**Results for crystals that contain selenium: mean nearest-neighbour distance and effective electron mass**

Calculations with r2SCAN in VASP gave the mean nearest-neighbour distance and effective electron mass shown below for 13 crystals that contain selenium.

| crystal | mean nearest-neighbour distance (Å) | electron mass (mₑ) |
|---|---|---|
| GeSnTeSe (P4mm) | 2.788 | 0.212 |
| AlPSe4 (I-4) | 2.251 | 0.661 |
| Ga2SiSe (I-42d) | 2.428 | 0.192 |
| ZnCd7Se8 (P3m1) | 2.618 | 0.100 |
| Zn3HgTe2Se2 (Cm) | 2.563 | 0.087 |
| Cd12TeSeS10 (P1) | 2.562 | 0.142 |
| HfSiSe4 (I4_1/amd) | 2.347 | 0.220 |
| Rb4B4Se5S7 (P1) | 2.260 | 1.301 |
| HfTi3Se8 (P-43m) | 2.625 | 0.259 |
| Cu3AsSe3 (R3c) | 2.427 | 0.350 |
| TiSeS (I2_12_12_1) | 2.314 | 1.217 |
| Na3BSe2S (Cc) | 2.307 | 1.417 |
| Na3BSeS2 (C2/c) | 2.271 | 1.334 |

Na3BSe2S has the largest effective electron mass in the table, 1.417 mₑ, and Zn3HgTe2Se2 the smallest, 0.087 mₑ. The effective electron mass and the mean nearest-neighbour distance tend to move in opposite directions. Where the effective electron mass is larger, the mean nearest-neighbour distance is mostly smaller. Compare GeSnTeSe and Zn3HgTe2Se2. The effective electron mass is 0.212 mₑ for GeSnTeSe and 0.087 mₑ for Zn3HgTe2Se2, and the mean nearest-neighbour distance is 2.788 Å for GeSnTeSe and 2.563 Å for Zn3HgTe2Se2. The crystal with the larger effective electron mass thus has the larger mean nearest-neighbour distance, against the tendency. HfTi3Se8 also runs against the tendency. Its effective electron mass is larger than that of Ga2SiSe (0.259 mₑ against 0.192 mₑ), yet its mean nearest-neighbour distance is larger than that of Ga2SiSe (2.625 Å against 2.428 Å). Averaged over the 3 crystals that contain boron, the effective electron mass is 1.351 mₑ. Over the remaining crystals it is 0.344 mₑ.